**Calculated electron affinity and mean nearest-neighbour distance of films that contain oxygen**

The electron affinity and mean nearest-neighbour distance in this table were calculated for 12 films that contain oxygen with PBE. The calculations were run in VASP 6.6.1.

| crystal | crystal structure | film | electron affinity (eV) | mean nearest-neighbour distance (Å) |
|---|---|---|---|---|
| Sr2TiSnO6(100) | P4/mbm | 5.7 Å | 3.0 | 2.031 |
| LuInO3(100) | C2/m | 5.8 Å | 3.8 | 2.148 |
| HfSiO4(010) | Cmmm | 6.6 Å | 5.1 | 1.835 |
| TeO2(001) | P2_12_12_1 | 13.2 Å | 3.9 | 1.889 |
| Zn3SO2(100) | Imm2 | 3.5 Å | 3.7 | 1.957 |
| VCrO4(110) | I4_1md | 4.6 Å | 5.6 | 1.773 |
| SnSiO4(010) | Cmmm | 6.5 Å | 6.0 | 1.863 |
| NaLuO2(001) | I4_1/amd | 10.1 Å | 1.5 | 2.206 |
| SiO2(100) | rutile | 4.2 Å | 4.3 | 1.704 |
| InCuO2(11-20) | P3m1 | 7.0 Å | 4.6 | 1.992 |
| Ta2O5(010) | – | 13 Å, O at the surface | 4.6 | 1.944 |
| SnCO4(100) | I-4 | 9.7 Å | 6.3 | 1.505 |

The electron affinity ranges from 1.5 eV for NaLuO2(001) to 6.3 eV for SnCO4(100). Where the electron affinity is larger, the mean nearest-neighbour distance is mostly smaller. For SnSiO4(010) (electron affinity 6.0 eV, mean nearest-neighbour distance 1.863 Å) and SiO2(100) (electron affinity 4.3 eV, mean nearest-neighbour distance 1.704 Å), the tendency fails: the larger electron affinity belongs to SnSiO4(010), yet its mean nearest-neighbour distance is larger. The tendency is broken again by InCuO2(11-20) and TeO2(001). With 4.6 eV, the electron affinity of InCuO2(11-20) is larger than the 3.9 eV of TeO2(001), whereas its mean nearest-neighbour distance is larger, at 1.992 Å compared with 1.889 Å.